Calculated lattice parameter c, effective electron mass, formation energy and density for crystals of space group R3c

Entries: 6 crystals of space group R3c. Columns: lattice parameter c, effective electron mass, formation energy and density, as calculated with r2SCAN in GPAW.

```
crystal   c (Å)  electron mass (mₑ)  formation energy (eV/atom)  density (g/cm³)
TiRuO3   14.953               1.434                     -2.2139             6.39
ScInO3   14.470               0.406                     -2.8110             5.64
HfZnO3   14.338               0.414                     -2.8615             8.38
AlBiO3   13.408               0.377                     -2.2359             8.40
ZnGeO3   13.051               0.249                     -1.6909             6.51
MnGeO3   12.969               0.247                     -1.7766             5.87
```

TiRuO3 has the largest effective electron mass (1.434 mₑ), MnGeO3 the smallest (0.247 mₑ). In most cases a larger lattice parameter c comes with a larger effective electron mass. Not every pair follows this. For ScInO3 the lattice parameter c is 14.470 Å, for HfZnO3 it is 14.338 Å, yet the effective electron mass of ScInO3, at 0.406 mₑ, is smaller than the 0.414 mₑ of HfZnO3.